**Table of transverse speed of sound, shear modulus and Poisson's ratio for a set of crystals that contain palladium**

Using CP2K with PBE, we computed the transverse speed of sound, shear modulus and Poisson's ratio for a set of 9 crystals that contain palladium, listed in the table that follows. The column with the mean atomic mass needs no calculation, since it follows from the chemical formula.

| crystal | structure | transverse speed of sound (km/s) | shear modulus (GPa) | mean atomic mass (u) | Poisson's ratio |
|---|---|---|---|---|---|
| YPd2Si2 | I4/mmm | 2.8 | 54 | 72 | 0.3209 |
| AlPd | CsCl type | 2.6 | 51 | 67 | 0.3513 |
| Cu3Pd | Cu3Au type | 2.3 | 49 | 74 | 0.3517 |
| Pd3Ge | Cu3Au type | 2.2 | 52 | 98 | 0.3504 |
| Rb4PdPtC4 | C2/m | 1.9 | 15 | 69 | 0.3071 |
| PdPt3 | Cu3Au type | 1.9 | 65 | 173 | 0.3712 |
| LaPd2Sn | P4/mmm | 1.5 | 19 | 118 | 0.3928 |
| AgAuPd6Sn4 | P-3m1 | 1.4 | 22 | 118 | 0.4116 |
| PdPtSe2 | P-3m1 | 1.0 | 10 | 115 | 0.4580 |

Crystals with a higher Poisson's ratio mostly have a lower transverse speed of sound, though the trend is not strict. Not every crystal fits, though. AlPd has a Poisson's ratio of 0.3513 against 0.3071 for Rb4PdPtC4, but its transverse speed of sound, at 2.6 km/s, is higher than the 1.9 km/s of Rb4PdPtC4.